Calculated work function and density of states near the Fermi level of sheets that contain molybdenum

The work function and density of states near the Fermi level of the 8 sheets that contain molybdenum in the following table are calculated values, obtained with PBEsol as implemented in CP2K.

| crystal | work function (eV) | DOS within 0.2 eV of the Fermi level (states/eV per atom) |
|---|---|---|
| ReMoSe4 | 4.29 | 0.41 |
| PtMoSe4 | 4.67 | 0.76 |
| Mo3Se4 | 4.72 | 0.55 |
| TaMoTe4 | 4.81 | 0.33 |
| TaMo3Te8 | 5.00 | 0.51 |
| NbMoSe4 | 5.48 | 0.69 |
| Hf2MoSnS8 | 5.94 | 0.38 |
| ZrMoS4 | 6.22 | 0.58 |

Of all the crystals in the table, ZrMoS4 shows the largest work function (6.22 eV) and ReMoSe4 the smallest (4.29 eV). No consistent pattern links the density of states near the Fermi level to the work function among the crystals listed.